Elastic constant C11, lattice parameter a and elastic constant C12 for a set of crystals with the half-Heusler structure

Listed here are 12 crystals with the half-Heusler structure together with their elastic constant C11, lattice parameter a and elastic constant C12, each obtained from a MACE-MPA-0 calculation in MACE.

```
crystal,C11 (GPa),a (Å),C12 (GPa)
BaICl,43,7.919,17.8
LiInGe,68,6.369,31.0
LiZnAs,95,5.987,42.8
YPtBi,135,6.738,61.7
HfWSi,142,6.158,129.9
PtGeAs,166,6.111,97.6
ScNiBi,168,6.262,60.9
HfPtGe,206,6.168,142.4
HfCoBi,246,6.200,85.6
ZrCoP,283,5.690,146.6
TaPtSi,295,5.958,226.0
IrMoSi,359,5.864,224.5
```

The elastic constant C12 and the lattice parameter a tend to move in opposite directions: a higher elastic constant C12 usually comes with a smaller lattice parameter a. HfPtGe goes against this trend. Its elastic constant C12 is higher than that of LiZnAs, 142.4 GPa against 42.8 GPa. Yet its lattice parameter a is larger, 6.168 Å against 5.987 Å. The tendency is broken again by TaPtSi and ZrCoP. With 226.0 GPa, the elastic constant C12 of TaPtSi is higher than the 146.6 GPa of ZrCoP, whereas its lattice parameter a is larger, at 5.958 Å compared with 5.690 Å. The lattice parameter a ranges from 5.690 Å for ZrCoP to 7.919 Å for BaICl.